**Computed lattice parameter b, volume per atom, lattice parameter c and minimum direct gap for a set of crystals of space group P2/c that contain oxygen**

Calculations with r2SCAN in the unnamed code give the lattice parameter b, volume per atom, lattice parameter c and minimum direct gap of the 7 crystals of space group P2/c that contain oxygen listed below.

| crystal | b (Å) | volume per atom (Å³) | c (Å) | minimum direct gap (eV) |
|---|---|---|---|---|
| LaNbO4 | 5.71 | 13.79 | 5.50 | 4.058 |
| YNbO4 | 5.43 | 12.22 | 5.31 | 4.194 |
| NbInO4 | 5.80 | 12.09 | 5.15 | 3.885 |
| ScNbO4 | 5.69 | 11.64 | 5.09 | 4.045 |
| TaGaO4 | 5.57 | 10.60 | 4.97 | 4.287 |
| TaAlO4 | 5.46 | 10.04 | 4.88 | 4.466 |
| ZnMoO4 | 5.74 | 10.90 | 4.87 | 2.563 |

The largest lattice parameter c belongs to LaNbO4 (5.50 Å), the smallest lattice parameter c to ZnMoO4 (4.87 Å). In general, the lattice parameter c is larger where the volume per atom is larger, though not in every case. ZnMoO4 and TaGaO4 go against the tendency. With 10.90 Å³ against 10.60 Å³, the volume per atom of ZnMoO4 is larger, while its lattice parameter c, 4.87 Å, is smaller than that of TaGaO4, 4.97 Å. Changing one element down its group gives the series ScNbO4 5.09 Å, YNbO4 5.31 Å, LaNbO4 5.50 Å, in which the lattice parameter c rises at each step.